We begin with a table of 8 gallium interstitials in crystals that contain phosphorus, giving the maximum shift of a host atom and defect formation energy of each as calculated with MACE-MPA-0 in the program MACE.

```json
[
  {"crystal": "Ga2InBiP2", "crystal structure": "P3m1", "defect": "Ga interstitial, cell of 25 atoms", "max. shift of a host atom (Å)": 1.46, "defect formation energy (eV)": 1.284},
  {"crystal": "AlGa2P3", "crystal structure": "P3m1", "defect": "Ga interstitial, cell of 37 atoms", "max. shift of a host atom (Å)": 0.12, "defect formation energy (eV)": 1.982},
  {"crystal": "GaInAsP", "crystal structure": "R3m", "defect": "Ga interstitial, +1.5% biaxial strain in the (0001) plane, cell of 29 atoms", "max. shift of a host atom (Å)": 0.10, "defect formation energy (eV)": 2.142},
  {"crystal": "Al5Ga3AsP7", "crystal structure": "R3m", "defect": "Ga interstitial, cell of 49 atoms", "max. shift of a host atom (Å)": 0.26, "defect formation energy (eV)": 2.317},
  {"crystal": "Ga3As2P", "crystal structure": "P3m1", "defect": "Ga interstitial, cell of 25 atoms", "max. shift of a host atom (Å)": 2.39, "defect formation energy (eV)": 2.341},
  {"crystal": "Ga2InP3", "crystal structure": "P3m1", "defect": "Ga interstitial, cell of 25 atoms", "max. shift of a host atom (Å)": 0.13, "defect formation energy (eV)": 2.417},
  {"crystal": "GaAlP2", "crystal structure": "P-4m2", "defect": "Ga interstitial, cell of 33 atoms", "max. shift of a host atom (Å)": 0.12, "defect formation energy (eV)": 2.689},
  {"crystal": "AlGa5P6", "crystal structure": "Pm", "defect": "Ga interstitial, cell of 25 atoms", "max. shift of a host atom (Å)": 0.14, "defect formation energy (eV)": 2.998}
]
```

The defect formation energy is highest for the Ga interstitial in AlGa5P6 (2.998 eV) and lowest for the Ga interstitial in Ga2InBiP2 (1.284 eV). The maximum shift of a host atom does not follow the defect formation energy in any obvious way here. Compare the Ga interstitial in Al5Ga3AsP7 and the Ga interstitial in Ga3As2P. Their defect formation energies are nearly equal (2.317 eV and 2.341 eV), whereas the maximum shift of a host atom is 0.26 Å for the one and 2.39 Å for the other. If we group together the 3 crystals that contain indium, their defect formation energies average 1.948 eV. The other crystals average 2.465 eV. The defects considered carry no charge, and the energies assume that atoms are exchanged with the pure elements.